The following table gives density of states near the Fermi level and defect formation energy for each of 15 point defects in crystals that contain silicon, as calculated at the PBEsol level in ABINIT.

| crystal | crystal structure | defect | DOS within 0.4 eV of the Fermi level (states/eV per atom) | defect formation energy (eV) |
|---|---|---|---|---|
| Ta3NbSi4C8 | I-4m2 | Si-on-Ta antisite (site 2 of 2), cell of 32 atoms | 0.47 | -0.90 |
| NbSiC2 | P3m1 | C-on-Si antisite, cell of 36 atoms | 0.42 | 3.98 |
| TiSi2 | Fddd | Ti vacancy, cell of 35 atoms | 0.41 | 4.13 |
| Ti3MoSi8 | C222 | Si vacancy (next to 5 Si and 5 Ti), cell of 35 atoms | 0.39 | 2.59 |
| PdRuSi4 | R-3m | Ru vacancy, cell of 23 atoms | 0.34 | 2.27 |
| Y2Pt2SiTe | R3m | Pt-on-Te antisite, cell of 24 atoms | 0.33 | 1.82 |
| Si5Sn3 | P3m1 | Sn vacancy (next to 1 Si and 3 Sn), cell of 31 atoms | 0.25 | -0.04 |
| Pt2MoSi3 | Pmc2_1 | Pt-on-Mo antisite, cell of 24 atoms | 0.24 | 1.09 |
| WSi2 | I4/mmm | Si-on-W antisite, cell of 27 atoms | 0.23 | 5.21 |
| SiP2 | Pa-3 | P vacancy, cell of 23 atoms | 0.20 | 2.05 |
| Pt2Si | P-62m | Pt vacancy (11-fold site), cell of 26 atoms | 0.19 | 0.62 |
| Si3C | P-4m2 | C-on-Si antisite (next to 2 C), +1.2% biaxial strain in the (001) plane, cell of 32 atoms | 0.14 | 2.79 |
| WMoSi4 | C2/m | Mo vacancy, cell of 35 atoms | 0.14 | 3.86 |
| Si7C | Amm2 | Si-on-C antisite, cell of 32 atoms | 0.11 | -0.11 |
| Si8GeC7 | Cm | C vacancy (site 1 of 7), cell of 31 atoms | 0.09 | 2.59 |

At the upper end of the density of states near the Fermi level column stands the Si-on-Ta antisite in Ta3NbSi4C8 with 0.47 states/eV per atom. At the lower end stands the C vacancy in Si8GeC7 with 0.09 states/eV per atom. Comparing the density of states near the Fermi level with the defect formation energy across the table reveals no consistent pattern.

Each defect is taken as neutral, and its energy is computed for atoms exchanged with the pure elements.